# Mean nearest-neighbour distance and band gap for crystals of space group R3m that contain sulfur

We calculated the mean nearest-neighbour distance and band gap of 12 crystals of space group R3m that contain sulfur. The method was PBEsol, and the program was VASP. The results are in the table. We did not calculate the mean atomic mass. We read it off the chemical formula.

```
crystal     mean nearest-neighbour distance (Å)  band gap (eV)  mean atomic mass (u)
Cd2Pb3SeS4                                2.840          0.518                   105
GaSbTe2S                                  2.782          0.000                    96
Hg7Se2S5                                  2.569          0.000                   123
Cd3Hg2SeS4                                2.546          0.000                    95
Mg4HgSe4S                                 2.544          0.786                    65
ZnCd3TeS3                                 2.452          0.724                    78
Ge4SeS7                                   2.418          0.000                    49
CaMgSO                                    2.411          2.091                    28
Mg3Zn4HgS8                                2.356          1.753                    49
Co3Si2SeS                                 2.214          0.000                    49
Be3CdSe2S2                                2.186          0.997                    45
KBS2                                      2.112          0.323                    29
```

The mean nearest-neighbour distance was largest for Cd2Pb3SeS4 (2.840 Å) and smallest for KBS2 (2.112 Å). Mean nearest-neighbour distance and mean atomic mass tended to rise together. A larger mean nearest-neighbour distance usually came with a higher mean atomic mass. An exception appeared with CaMgSO. Its mean nearest-neighbour distance of 2.411 Å exceeded the 2.214 Å of Co3Si2SeS. Its mean atomic mass of 28 u was nonetheless lower than that of Co3Si2SeS, which was 49 u.